Using the unnamed code at the PBE level, we calculated the density and mean nearest-neighbour distance of 12 crystals of space group Pmm2. The results are tabulated below.

| crystal | density (g/cm³) | mean nearest-neighbour distance (Å) |
|---|---|---|
| MgZn2O3 | 4.6 | 1.9919 |
| MgZn2Te3 | 4.8 | 2.7018 |
| NaLiSb2Se4 | 4.8 | 2.7771 |
| Ba2TiSnO6 | 6.4 | 2.1469 |
| Zr2HfTiO8 | 6.6 | 2.0309 |
| Ti5Ta3Si8 | 6.9 | 2.6043 |
| Ba2TaBiO6 | 6.9 | 2.1369 |
| ZrTiPb2O6 | 7.5 | 2.0389 |
| NbAlPb2O6 | 8.3 | 2.0394 |
| AlAg6As | 8.8 | 2.8698 |
| ZrHf3O8 | 9.1 | 2.0707 |
| RhIr5 | 20.3 | 2.7214 |

In this table, the mean nearest-neighbour distance and the density show no clear relationship. The mean nearest-neighbour distance ranges from 1.9919 Å for MgZn2O3 to 2.8698 Å for AlAg6As.